# Densities across crystals of space group P6/mmm that contain silicon

The numbers below are calculated, not measured. They give densities for 11 crystals of space group P6/mmm that contain silicon, from PBE runs in VASP. The mean atomic mass isn't a calculated result. It follows from the formula.

| crystal | mean atomic mass (u) | density (g/cm³) |
|---|---|---|
| Ta5Si | 155.5 | 14.59 |
| WSiB4 | 42.5 | 7.79 |
| Hf2Si3 | 88.2 | 6.31 |
| SiSn2 | 88.5 | 6.05 |
| ZrRuSi4 | 50.8 | 5.66 |
| TaWSi4 | 79.5 | 5.17 |
| Si6Ge | 34.4 | 3.42 |
| BeSi2Br | 36.3 | 3.42 |
| RbBaSi2 | 69.7 | 2.38 |
| AlSi2Cl | 29.7 | 2.19 |
| SiCl5 | 34.2 | 1.94 |

Crystals with a higher mean atomic mass mostly have a higher density as well. It's a tendency, not a rule. Compare TaWSi4 with WSiB4. TaWSi4 has a higher mean atomic mass (79.5 u against 42.5 u). Its density, though, is lower: 5.17 g/cm³ against 7.79 g/cm³.

Volume per atom explains why TaWSi4 is the less dense one. It is 25.54 Å³ for TaWSi4 and 9.07 Å³ for WSiB4. This outweighs the heavier atoms of TaWSi4. SiCl5 has the lowest density here, 1.94 g/cm³. At the other end is Ta5Si, with 14.59 g/cm³.